## Table of volume per atom, net spin moment per atom, degree of spin polarisation near the Fermi level and density of states near the Fermi level for crystals that contain calcium

These are calculated values, not measured ones: volume per atom, net spin moment per atom, degree of spin polarisation near the Fermi level and density of states near the Fermi level for 8 crystals that contain calcium, computed with PBEsol using VASP 6.6.1.

```
crystal     structure  volume per atom (Å³)  net moment per atom (μB)  degree of spin polarisation (%)  DOS within 0.2 eV of the Fermi level (states/eV per atom)
CaCoNiSn2       I-4m2                 19.71                      0.19                             8.78                                                        0.7
CaZrMn4Si4       C2/m                 14.66                      0.69                             8.61                                                        0.5
Ca2TaRuO6      P4/mmm                 12.23                      0.10                            30.16                                                        0.3
Ca2ScRuO6        C2/m                 11.82                      0.29                            40.63                                                        0.2
Ca2MgOsO6       Fm-3m                 11.61                      0.14                            27.17                                                        0.4
CaRuO3         I4/mcm                 11.29                      0.07                            27.31                                                        0.7
Ca2CrNiO6      P4/mmm                 10.20                      0.08                            61.50                                                        0.5
Ca2FeCoO6       Fm-3m                 10.18                      0.53                            61.19                                                        0.4
```

There is a tendency for the volume per atom to be smaller where the degree of spin polarisation near the Fermi level is higher. Ca2TaRuO6 and Ca2MgOsO6 go against this: the degree of spin polarisation near the Fermi level of Ca2TaRuO6 is higher (30.16 % against 27.17 %), yet its volume per atom is larger (12.23 Å³ against 11.61 Å³). CaCoNiSn2 and CaZrMn4Si4 have nearly the same degree of spin polarisation near the Fermi level (8.78 % and 8.61 %), but clearly different volumes per atom: 19.71 Å³ and 14.66 Å³.

Calculations of this kind do not show whether all of these crystals can be made, and some of them exist only on paper.